# Maximum shift of a host atom, maximum gap near the Fermi level and outward shift of the neighbours for a set of point defects in crystals that contain oxygen

For 6 point defects in crystals that contain oxygen, the maximum shift of a host atom, maximum gap near the Fermi level and outward shift of the neighbours were calculated with HSE06 in the unnamed plane-wave code and collected in the table below.

| crystal | crystal structure | defect | max. shift of a host atom (Å) | max. gap near the Fermi level (eV) | mean outward shift of neighbours (Å) |
|---|---|---|---|---|---|
| Mg2V2O7 | C2/m | O vacancy (2-fold site), cell of 32 atoms | 0.449 | 2.93 | 0.4 |
| SrW2O6 | C2/m | W vacancy, cell of 26 atoms | 0.421 | 5.10 | 0.1 |
| Ca2PtO4 | Pbam | Pt-on-Ca antisite, cell of 28 atoms | 0.310 | 2.34 | 0.0 |
| LiH3C3N3ClO3 | R3m | H vacancy, cell of 27 atoms | 0.406 | 2.95 | -0.4 |
| K2Ge2Pb2O7 | P-3 | O vacancy (2-fold site), cell of 25 atoms | 0.460 | 4.02 | -0.5 |
| Y2CN2O2 | P6_3/mmc | C vacancy, cell of 41 atoms | 0.586 | 2.78 | -0.6 |

In this set, the maximum shift of a host atom did not follow the maximum gap near the Fermi level in any clear way. At the two ends of the range of maximum gap near the Fermi level stood the W vacancy in SrW2O6 with 5.10 eV and the Pt-on-Ca antisite in Ca2PtO4 with 2.34 eV.